## Values of lattice parameter c and elastic constant C12 calculated for crystals of space group P-3m1 that contain sulfur

The table lists the lattice parameter c and elastic constant C12 of 6 crystals of space group P-3m1 that contain sulfur, calculated with r2SCAN+rVV10 in the unnamed plane-wave code.

| crystal | c (Å) | C12 (GPa) |
|---|---|---|
| Ga2SeS | 15.8280 | 29.8 |
| MnGa2S4 | 12.2508 | 38.1 |
| PtSnS4 | 11.2102 | 47.2 |
| In2SeS | 16.5962 | 25.9 |
| Ga2CoS4 | 11.9593 | 55.6 |
| NbSnS4 | 11.8240 | 39.0 |

Ordered by lattice parameter c, the crystals fall roughly into the reverse order of elastic constant C12. The trend does not hold for Ga2CoS4 relative to PtSnS4. The lattice parameter c is larger for Ga2CoS4 (11.9593 Å) than for PtSnS4 (11.2102 Å), while the elastic constant C12 is higher for Ga2CoS4 (55.6 GPa) than for PtSnS4 (47.2 GPa). Ga2CoS4 has the highest elastic constant C12 in the table, at 55.6 GPa, and In2SeS the lowest, at 25.9 GPa. The lattice parameter c is 11.9593 Å for Ga2CoS4 and 11.8240 Å for NbSnS4, nearly equal, whereas the elastic constant C12 is clearly different at 55.6 GPa and 39.0 GPa respectively.